Crystals of space group Pmmm: calculated volume per atom and density

The following table summarizes the volume per atom and density of 15 crystals of space group Pmmm, as calculated with the unnamed plane-wave code at the r2SCAN level. Unlike the other columns, the mean atomic mass is determined by the composition alone and was not calculated. It should be kept in mind that such calculations give no indication of whether every one of these crystals can be synthesized. Some are known only on paper.

```
crystal      volume per atom (Å³)  mean atomic mass (u)  density (g/cm³)
AgAu7                      17.489                185.83             17.6
In3Ru2Pb                   21.640                125.63              9.6
Zr2SiGe                    18.853                 70.79              6.2
NiIr2RuSi8                 14.548                 64.07              7.3
Al6NiRh3Ru2                12.998                 60.95              7.8
Ti3NbMn4                   13.300                 57.03              7.1
Ba2ScCu3O7                 12.762                 47.87              6.2
Sr2InCu3O7                 12.172                 45.59              6.2
ZrTi3Si4                   15.289                 43.40              4.7
Ti8Si7Ge                   14.550                 40.76              4.7
Ti3VSi4                    13.986                 38.36              4.6
Sc3InN4                    11.701                 38.21              5.4
Sc3GaN4                    10.934                 32.58              4.9
Si3SnO8                     8.889                 27.58              5.2
Sc3AlN4                    10.675                 27.23              4.2
```

The volume per atom ranges from 8.889 Å³ for Si3SnO8 to 21.640 Å³ for In3Ru2Pb. A tendency for the mean atomic mass to be higher in crystals whose volume per atom is larger can be seen in the table. This tendency does not hold for ZrTi3Si4 and Al6NiRh3Ru2. Although ZrTi3Si4 has the larger volume per atom of the two (15.289 Å³ against 12.998 Å³), its mean atomic mass, 43.40 u, is lower than that of Al6NiRh3Ru2, 60.95 u. The trend is not followed by Ti8Si7Ge and Ti3NbMn4 either. With 14.550 Å³, Ti8Si7Ge has the larger volume per atom of the two (compared with 13.300 Å³ for Ti3NbMn4), but its mean atomic mass of 40.76 u is lower than that of Ti3NbMn4, 57.03 u.